Calculations with PBEsol in GPAW 26.7.0 yield the density of states near the Fermi level and mean nearest-neighbour distance of the 11 crystals that contain bismuth in the table.

```
crystal	DOS within 0.2 eV of the Fermi level (states/eV per atom)	mean nearest-neighbour distance (Å)
Cu3Bi (Fm-3m)	0.340	2.730
PdBi2 (P31m)	0.437	2.778
RuBiO3 (R3c)	0.611	2.096
AlRuBi2O6 (Fm-3m)	0.439	2.057
Au2SnBi (P-6m2)	0.418	2.836
Sr2NbBiO6 (P4/mmm)	0.141	2.206
LiBi (P4/mmm)	0.322	3.158
CuBiTe2 (R3m)	0.392	2.680
InAu2Bi (P-6m2)	0.344	2.823
Ga4BiAs3 (Pmm2)	0.018	2.499
BaMgBiCl (P4/nmm)	0.273	2.730
```

Of the crystals listed, RuBiO3 has the highest density of states near the Fermi level, at 0.611 states/eV per atom, and Ga4BiAs3 the lowest density of states near the Fermi level, at 0.018 states/eV per atom. The mean nearest-neighbour distance does not follow the density of states near the Fermi level in any clear way here. PdBi2 and AlRuBi2O6 have nearly the same density of states near the Fermi level, 0.437 states/eV per atom and 0.439 states/eV per atom, but clearly different values of mean nearest-neighbour distance, 2.778 Å and 2.057 Å.